**Results for crystals of space group Pmn2_1: density and mean nearest-neighbour distance**

The following 11 crystals of space group Pmn2_1 were calculated with r2SCAN in the unnamed code. The table gives their density and mean nearest-neighbour distance. Mean atomic masses are taken from the chemical formulas, not from the calculations.

| crystal | mean atomic mass (u) | density (g/cm³) | mean nearest-neighbour distance (Å) |
|---|---|---|---|
| V2RuWO10 | 39.06 | 4.20 | 1.752 |
| FePdB2 | 45.97 | 8.53 | 1.982 |
| Zr2SO3 | 43.75 | 6.02 | 2.244 |
| CoNiSiGe | 54.59 | 7.34 | 2.287 |
| Ru4SiGe | 84.17 | 10.45 | 2.468 |
| TaPtSi2 | 108.05 | 12.24 | 2.490 |
| Ga2SbAs | 84.03 | 5.44 | 2.499 |
| HfTiNi2Sn2 | 96.86 | 8.96 | 2.556 |
| In2AsP | 83.88 | 5.15 | 2.579 |
| In2SbAs | 106.58 | 5.58 | 2.691 |
| GaInSb2 | 107.02 | 5.57 | 2.695 |

At 2.695 Å, the mean nearest-neighbour distance of GaInSb2 is the largest in the set. The mean nearest-neighbour distance of V2RuWO10, 1.752 Å, is the smallest. There is a positive tendency: where the mean atomic mass is higher, the mean nearest-neighbour distance is usually larger. TaPtSi2 is an exception to this: its mean atomic mass is higher than that of In2AsP (108.05 u against 83.88 u), yet its mean nearest-neighbour distance is smaller (2.490 Å against 2.579 Å).